## Crystals that contain vanadium: net spin moment per atom and volume per atom

Collected here are 9 crystals that contain vanadium together with their net spin moment per atom and volume per atom, as calculated in VASP with PBE+D3(BJ).

| crystal | structure | net moment per atom (μB) | volume per atom (Å³) |
|---|---|---|---|
| VSbN2Cl2 | R3m | 0.05 | 16.2 |
| VMoS4 | P-6m2 | 0.12 | 16.8 |
| TiVS4 | P2/m | 0.07 | 16.9 |
| HfNbVS6 | P3m1 | 0.12 | 18.7 |
| Hf2VS6 | C2/m | 0.11 | 19.9 |
| NbVSn2S8 | P2/m | 0.15 | 20.2 |
| VSnSe2S2 | P3m1 | 0.17 | 21.1 |
| VAgP2Se6 | C2 | 0.20 | 22.5 |
| TiVCl6 | P-31m | 0.25 | 23.5 |

On the whole, the net spin moment per atom is larger where the volume per atom is larger, although the rule is not strict. Not every pair fits, however. Compared with VMoS4, Hf2VS6 has the larger volume per atom, 19.9 Å³ against 16.8 Å³, and still its net spin moment per atom of 0.11 μB is smaller than the 0.12 μB of VMoS4. Of the crystals in the table, TiVCl6 has the largest net spin moment per atom, at 0.25 μB, while VSbN2Cl2 has the smallest, at 0.05 μB.